Table of bulk modulus, Poisson's ratio and elastic constant C11 for crystals that contain oxygen

I used VASP 6.6.1 with PBEsol to calculate the bulk modulus, Poisson's ratio and elastic constant C11 of 10 crystals that contain oxygen, and the table lists the results.

\begin{tabular}{lrrrr}
\hline
crystal & structure & bulk modulus (GPa) & Poisson's ratio & C11 (GPa) \\
\hline
LiTiO2 & P4/mmm & 210.2 & 0.24 & 312.42 \\
SrCrO2 & P4/mmm & 119.5 & 0.26 & 229.10 \\
Ba2ZrNbO6 & Fm-3m & 173.9 & 0.27 & 338.45 \\
Cr3GaO & Pm-3m & 245.1 & 0.29 & 509.51 \\
MgCdGeSnO6 & R3 & 178.4 & 0.29 & 320.13 \\
HfSi2SnO8 & I-4m2 & 217.0 & 0.30 & 398.90 \\
ZnO & wurtzite & 145.5 & 0.37 & 204.27 \\
Ti2N2O & I4/mmm & 179.4 & 0.39 & 219.63 \\
MgZn2Cd3O6 & P31m & 117.9 & 0.40 & 144.16 \\
PaBaO3 & cubic perovskite & 122.7 & 0.43 & 223.86 \\
\hline
\end{tabular}

Of the crystals in the table, Cr3GaO has the highest bulk modulus (245.1 GPa) and MgZn2Cd3O6 the lowest (117.9 GPa). The table shows a general trend of higher bulk moduli in crystals with higher elastic constants C11. The tendency does not hold for SrCrO2 and ZnO. The elastic constant C11 is 229.10 GPa for SrCrO2 and 204.27 GPa for ZnO, so it is higher for SrCrO2, whereas the bulk modulus of SrCrO2 (119.5 GPa) is lower than that of ZnO (145.5 GPa). Although the elastic constant C11 is almost equal for Ti2N2O (219.63 GPa) and PaBaO3 (223.86 GPa), the bulk modulus is 179.4 GPa for Ti2N2O and 122.7 GPa for PaBaO3. Not all of these crystals are necessarily possible to make, and calculations of this kind do not settle the question. Some exist only on paper.